**Crystals that contain oxygen: density and effective electron mass**

We used SIESTA with LDA+U to calculate the density and effective electron mass of 13 crystals that contain oxygen. The table shows what came out. Only the mean atomic mass is not a calculated result here. It follows from the formula alone.

```
crystal            density (g/cm³)  electron mass (mₑ)  mean atomic mass (u)
Si2CO2 (I-4m2)               3.271                 0.6                  20.0
Li8ZrSnO8 (Amm2)             3.538                 0.7                  21.9
RbNaTiO3 (C2/c)              3.957                 2.4                  34.1
MgTiO3 (R3c)                 3.971                 1.6                  24.0
MgCo2O3 (P3m1)               4.553                 0.2                  31.7
Rb2NaTi2AgO6 (C2)            4.720                 0.9                  41.1
TiSi2SnO8 (Pmmm)             5.064                 0.9                  29.2
SrCaTiSnO6 (Pmmm)            5.288                 0.4                  39.0
LiTiSnSbO6 (R3)              5.629                 1.0                  39.1
ZrHfTiGeO8 (P2)              5.802                 1.1                  43.2
Ca2TiPbO6 (I4/m)             5.832                 0.4                  43.1
Ca2NiPtO6 (P-3m1)            6.157                 1.1                  43.0
ZrTiPb2O6 (I4/m)             8.427                 0.3                  64.9
```

Most of the time, the crystals whose mean atomic mass is higher are also the ones whose density is higher. RbNaTiO3 and TiSi2SnO8 depart from this pattern. The mean atomic mass is higher for RbNaTiO3 (34.1 u) than for TiSi2SnO8 (29.2 u), yet the density of RbNaTiO3, at 3.957 g/cm³, is lower than the 5.064 g/cm³ found for TiSi2SnO8. RbNaTiO3 is less dense than TiSi2SnO8 because its volume per atom of 14.29 Å³ is larger than the 9.58 Å³ of TiSi2SnO8. The bigger volume more than cancels out the heavier atoms. It is worth remembering that some of these crystals exist only on paper, and calculations of this kind do not show which ones can be made.